Calculated density of states near the Fermi level and substitution energy for silicon-doped crystals that contain silver

Here we look at 7 silicon-doped crystals that contain silver. For each one, the table gives the density of states near the Fermi level and substitution energy as calculated with PBEsol using VASP.

| crystal | crystal structure | defect | DOS within 0.4 eV of the Fermi level (states/eV per atom) | substitution energy (eV) |
|---|---|---|---|---|
| LiGaAg2 | Heusler | Si-doped, cell of 32 atoms | 0.266 | 0.4 |
| AlAg | Pm | Si-doped, cell of 32 atoms | 0.312 | 0.5 |
| YAgGe | P-62m | Si-doped, cell of 27 atoms | 0.188 | 0.2 |
| Al9CuAg2 | P4/mmm | Si-doped, cell of 48 atoms | 0.364 | 0.5 |
| Al4Ag | P-6m2 | Si-doped, cell of 40 atoms | 0.377 | 0.3 |
| SrAg4SbAs | R3m | Si-doped, cell of 28 atoms | 0.197 | 0.7 |
| AgAsPI | Pmm2 | Si-doped, cell of 32 atoms | 0.343 | 0.5 |

The highest substitution energy belongs to Si-doped SrAg4SbAs, at 0.7 eV. At the other end sits Si-doped YAgGe, whose substitution energy of 0.2 eV is the lowest in the table. It is worth checking whether substitution energy and density of states near the Fermi level are related. For these crystals, no clear link can be seen. Keep in mind that the defects are neutral and that their energies are given for exchange of atoms with the pure elements.